Calculated density and mean nearest-neighbour distance for crystals that contain lithium

Calculated density and mean nearest-neighbour distance for 15 crystals that contain lithium. Method PET-OMat-S, program UPET 0.3.1. Note on mean atomic mass: derived from the formula only.

| crystal | structure | density (g/cm³) | mean atomic mass (u) | mean nearest-neighbour distance (Å) |
|---|---|---|---|---|
| Li2InPb | P6_3/mmc | 5.4 | 83.97 | 2.939 |
| Li2AgAu | Heusler | 8.5 | 79.68 | 2.725 |
| Sr2LiGe3 | Pnnm | 4.3 | 66.68 | 2.808 |
| Li2GePbS4 | I-42m | 4.1 | 52.74 | 2.396 |
| Li3In2 | R-3m | 4.4 | 50.09 | 2.840 |
| LiAl3Ni12 | P4/mmm | 7.4 | 49.51 | 2.496 |
| LiPSe2 | Cc | 3.7 | 48.96 | 2.390 |
| LiCu2 | CdI2 type | 6.1 | 44.68 | 2.574 |
| Li2VSe2 | I222 | 3.6 | 44.55 | 2.520 |
| CsCaLiF4 | P4/mmm | 2.9 | 36.56 | 2.385 |
| LiNiO2 | P4/mmm | 4.8 | 24.41 | 1.992 |
| Li3As | P6/mmm | 1.8 | 23.94 | 2.532 |
| Li3PS4 | I-42m | 1.9 | 22.50 | 2.211 |
| Li2MnSiO4 | I-42m | 3.1 | 20.11 | 1.794 |
| LiC | rock salt | 1.6 | 9.48 | 2.126 |

Where the mean nearest-neighbour distance is larger, the mean atomic mass is mostly higher too. LiCu2 and Li2GePbS4 go against the trend. Mean nearest-neighbour distance: 2.574 Å and 2.396 Å. Mean atomic mass: 44.68 u and 52.74 u, so the mean atomic mass of LiCu2 is lower. One more deviation concerns Li3As and LiPSe2. Of the two, Li3As has the larger mean nearest-neighbour distance, 2.532 Å to 2.390 Å. Its mean atomic mass (23.94 u) is nevertheless lower than that of LiPSe2 (48.96 u).